Here we look at 8 crystals of space group P-3m1. Their density of states near the Fermi level, mean nearest-neighbour distance and formation energy were calculated with WC, using GPAW, and are collected in the table. The mean atomic mass is taken from the formula, not computed in the calculations.

```
crystal,DOS within 0.2 eV of the Fermi level (states/eV per atom),mean nearest-neighbour distance (Å),formation energy (eV/atom),mean atomic mass (u)
In2CuAg,0.423,2.668,0.016,100.3
CuAgSn2,0.339,2.675,-0.040,102.2
In3Pt2,0.244,2.724,-0.497,146.9
Ta2VC3,0.400,2.164,-0.584,74.8
Ti2VC3,0.339,2.113,-0.782,30.5
Ti2NbC3,0.278,2.171,-0.850,37.4
Ti2TaC3,0.258,2.172,-0.874,52.1
ZrTi2C3,0.152,2.200,-0.875,37.2
```

As a rule, the mean nearest-neighbour distance and the mean atomic mass rise together here, although the rule need not hold for every pair. Check ZrTi2C3 and Ta2VC3 for yourself. ZrTi2C3 has the larger mean nearest-neighbour distance (2.200 Å, against 2.164 Å for Ta2VC3), yet its mean atomic mass (37.2 u) is lower than that of Ta2VC3 (74.8 u). Consider Ti2VC3 2.113 Å, Ti2NbC3 2.171 Å, Ti2TaC3 2.172 Å. Here a single element moves down its group, and the mean nearest-neighbour distance grows at each step. The mean nearest-neighbour distance ranges from 2.113 Å for Ti2VC3 up to 2.724 Å for In3Pt2.